The table below lists the net spin moment per atom, mean nearest-neighbour distance and degree of spin polarisation near the Fermi level of 8 crystals that contain holmium. I calculated all values with r2SCAN in VASP.

| crystal | structure | net moment per atom (μB) | mean nearest-neighbour distance (Å) | degree of spin polarisation (%) |
|---|---|---|---|---|
| HoAs | rock salt | 2.00 | 2.90 | 58.5 |
| HoP | rock salt | 1.99 | 2.82 | 24.7 |
| HoSb | rock salt | 1.98 | 3.10 | 72.1 |
| HoBi | rock salt | 1.96 | 3.16 | 74.9 |
| HoS | rock salt | 1.80 | 2.76 | 82.3 |
| HoTe | rock salt | 1.79 | 3.10 | 84.9 |
| HoSe | rock salt | 1.79 | 2.89 | 84.3 |
| HoPtSb | half-Heusler | 1.26 | 2.86 | 89.4 |

Of all the crystals here, HoBi has the largest mean nearest-neighbour distance (3.16 Å), while HoS has the smallest (2.76 Å). The mean nearest-neighbour distance and the net spin moment per atom do not appear to be related in any clear way here.